Calculated with r2SCAN in VASP, the work function, surface energy and density of states near the Fermi level of 9 films that contain molybdenum are summarized in the following table.

```
crystal	crystal structure	film	work function (eV)	surface energy (J/m²)	DOS within 0.2 eV of the Fermi level (states/eV per atom)
W3Mo2(001)	C2/m	5.0 Å	3.80	3.57	0.8
WMo8(101)	I4/mmm	8.9 Å	3.83	3.44	0.8
Mo2C(10-10)	P-31m	13.5 Å	4.39	3.11	0.7
Ag2Mo3(100)	C2/m	6.8 Å	4.40	2.85	1.0
Co2MoB4(001)	Immm	12.4 Å	5.07	2.51	0.4
TaMoN(110)	P4/nmm	4.3 Å	3.78	2.38	0.5
MoAs2(010)	C2/m	9.8 Å	4.69	1.46	0.5
NaMoO2(11-20)	R-3m	4.2 Å	2.26	1.43	0.5
MoB2(10-11)	P6/mmm	6.1 Å	4.73	1.12	0.4
```

The surface energy ranges from 1.12 J/m² for MoB2(10-11) to 3.57 J/m² for W3Mo2(001). Across the table, surface energy and density of states near the Fermi level broadly rise together. One departure from this trend involves Co2MoB4(001) and NaMoO2(11-20): although the surface energy of Co2MoB4(001) is higher (2.51 J/m² versus 1.43 J/m²), its density of states near the Fermi level, 0.4 states/eV per atom, is lower than that of NaMoO2(11-20), 0.5 states/eV per atom.